The table lists estimated Vickers hardness, elastic constant C12 and density for 9 crystals of space group I-4m2, all calculated with MACE-MPA-0 in MACE.

```
crystal,estimated Vickers hardness (GPa),C12 (GPa),density (g/cm³)
In3As2P,3.49,30,5.1
In5AsP4,4.07,35,4.7
Si2Ge3Sn,4.25,36,4.6
GaIn2AsP2,4.27,29,4.7
AlGa2SbAs2,4.40,21,4.8
Al5As4P,5.58,45,3.4
Al3As2P,5.71,45,3.2
Al4GaAs3P2,5.77,44,3.5
GaB2PN2,13.71,27,4.3
```

Where the elastic constant C12 was higher, the density was mostly lower. The comparison of In5AsP4 with GaB2PN2 ran the other way. With 35 GPa against 27 GPa, In5AsP4 had the higher elastic constant C12, yet its density of 4.7 g/cm³ was higher than the 4.3 g/cm³ of GaB2PN2. Crystals that contain gallium, 4 in all, averaged 30 GPa in elastic constant C12, against 38 GPa for the remaining ones.